Calculations with evGW0@r2SCAN in VASP gave the minimum direct gaps listed here for 6 crystals that contain zirconium. Before these calculations, all structures had been relaxed with PBEsol. The column of mean atomic mass is derived from the formula alone and involves no calculation.

| crystal | minimum direct gap (eV) | mean atomic mass (u) |
|---|---|---|
| Ba3ZrTi2O9 (P-3m1) | 4.2 | 49.5 |
| Zr2N2O (I4/mmm) | 3.2 | 45.3 |
| Ca2Zr2S3O3 (Fmm2) | 3.0 | 40.7 |
| Sr3ZrTi2O9 (P-3m1) | 4.6 | 39.6 |
| Ca3ZrTi2O9 (P-3m1) | 4.7 | 30.1 |
| ZrSi5N8 (I-4) | 5.0 | 24.6 |

At 5.0 eV, the minimum direct gap of ZrSi5N8 is the largest in the table. The smallest is that of Ca2Zr2S3O3, at 3.0 eV. Across the table, the minimum direct gap tends to be smaller in crystals whose mean atomic mass is higher. Ba3ZrTi2O9 departs from this pattern relative to Ca2Zr2S3O3. Its mean atomic mass is higher, 49.5 u against 40.7 u, while its minimum direct gap is larger, 4.2 eV against 3.0 eV. Replacing one element with the next heavier one of its group lowers the minimum direct gap each time: Ca3ZrTi2O9 4.7 eV, Sr3ZrTi2O9 4.6 eV, Ba3ZrTi2O9 4.2 eV. The 3 crystals that contain titanium have a mean minimum direct gap of 4.5 eV, the others one of 3.7 eV. The calculations do not settle which of these crystals can actually be made. Some of them exist only on paper.